## Crystals that contain oxygen: calculated band gap and mean nearest-neighbour distance

For 14 crystals that contain oxygen I computed band gap and mean nearest-neighbour distance at the PBEsol level in SIESTA 5.4.2. The table gives the values.

| crystal | band gap (eV) | mean nearest-neighbour distance (Å) |
|---|---|---|
| Sc2O3 (R-3c) | 4.2 | 2.0563 |
| KYO2 (R-3m) | 4.0 | 2.4129 |
| Sc2SnO5 (Cmcm) | 3.2 | 2.0369 |
| BaSrZnWO6 (F-43m) | 3.0 | 2.1242 |
| Ca3ZrSn2O9 (Cmmm) | 2.3 | 2.1363 |
| ScGaO3 (R3m) | 2.0 | 2.0301 |
| Mg2Zn3CdO6 (R3) | 1.3 | 1.9909 |
| Ba6GeO8 (Fm-3m) | 1.1 | 2.3767 |
| LuVO3 (cubic perovskite) | 0.0 | 2.0367 |
| La2PdO4 (I4/mmm) | 0.0 | 2.2245 |
| KLaRu2O6 (Amm2) | 0.0 | 2.0816 |
| NaO (P4_2/mmc) | 0.0 | 2.1070 |
| Li3Fe3PtO8 (R-3m) | 0.0 | 2.0466 |
| BaBiO3 (cubic perovskite) | 0.0 | 2.3798 |

I find the largest mean nearest-neighbour distance for KYO2 (2.4129 Å) and the smallest for Mg2Zn3CdO6 (1.9909 Å). I see no clear relation between the mean nearest-neighbour distance and the band gap in this table. I obtain almost equal mean nearest-neighbour distances for Sc2SnO5 and LuVO3, 2.0369 Å and 2.0367 Å, yet a band gap of 3.2 eV for Sc2SnO5 and 0.0 eV for LuVO3.